This entry records the volume per atom and band gap of 6 crystals that contain oxygen. The values came from PBE calculations run in VASP.

| crystal | structure | volume per atom (Å³) | band gap (eV) |
|---|---|---|---|
| AlTlBi2O6 | P4/mmm | 13.5 | 0.0 |
| HfNbPb2O6 | P4/mmm | 14.0 | 0.0 |
| Nb3O8 | Cmmm | 12.4 | 0.0 |
| ZrHfS3O | Imma | 19.9 | 0.2 |
| NaLiI6O16 | P-4 | 16.2 | 3.1 |
| La3ScO6 | Cm | 16.8 | 3.1 |

A larger band gap tended to go with a larger volume per atom in this table. One case ran the other way: NaLiI6O16, with the larger band gap (3.1 eV against 0.2 eV for ZrHfS3O), had a volume per atom of 16.2 Å³, smaller than the 19.9 Å³ of ZrHfS3O.